### Calculated effective electron mass and minimum direct gap for crystals that contain chlorine

This table holds calculated effective electron mass and minimum direct gap for 15 crystals that contain chlorine. The method is GLLB-SC, and the program is GPAW 26.7.0. Before these calculations, the structures had been relaxed with r2SCAN. Unlike the other columns, the mean atomic mass is taken from the formula alone.

<table>
<tr><th>crystal</th><th>structure</th><th>mean atomic mass (u)</th><th>electron mass (mₑ)</th><th>minimum direct gap (eV)</th></tr>
<tr><td>MgHCl</td><td>P6_3/mmc</td><td>20.3</td><td>0.494</td><td>6.69</td></tr>
<tr><td>Mg2NCl</td><td>R-3m</td><td>24.5</td><td>0.300</td><td>4.92</td></tr>
<tr><td>Mg2PCl</td><td>P-6m2</td><td>28.8</td><td>0.372</td><td>3.44</td></tr>
<tr><td>NaCl</td><td>rock salt</td><td>29.2</td><td>0.456</td><td>9.54</td></tr>
<tr><td>Ca2NCl</td><td>R-3m</td><td>32.4</td><td>0.631</td><td>4.87</td></tr>
<tr><td>GeClF</td><td>P4/nmm</td><td>42.4</td><td>0.553</td><td>4.75</td></tr>
<tr><td>Cu4ICl3</td><td>P-43m</td><td>60.9</td><td>0.266</td><td>2.32</td></tr>
<tr><td>CdCl2</td><td>rutile</td><td>61.1</td><td>0.360</td><td>4.58</td></tr>
<tr><td>BaClF</td><td>P4/nmm</td><td>63.9</td><td>0.567</td><td>9.51</td></tr>
<tr><td>Cs2SnCl6</td><td>Fm-3m</td><td>66.4</td><td>0.729</td><td>5.09</td></tr>
<tr><td>Cs2AgSbCl6</td><td>Fm-3m</td><td>70.8</td><td>0.356</td><td>3.37</td></tr>
<tr><td>CsTlCl3</td><td>Fm-3m</td><td>88.7</td><td>0.336</td><td>2.24</td></tr>
<tr><td>PbCl2</td><td>rutile</td><td>92.7</td><td>0.697</td><td>5.23</td></tr>
<tr><td>PbCl2</td><td>Pnma</td><td>92.7</td><td>0.956</td><td>6.44</td></tr>
<tr><td>CsPbBrCl2</td><td>P4/mmm</td><td>98.2</td><td>0.259</td><td>3.10</td></tr>
</table>

Crystals with a larger minimum direct gap mostly have a larger effective electron mass too. Cs2SnCl6 and NaCl are one counterexample. The minimum direct gap of NaCl (9.54 eV) is larger than that of Cs2SnCl6 (5.09 eV), but the effective electron mass of NaCl (0.456 mₑ) is smaller than that of Cs2SnCl6 (0.729 mₑ).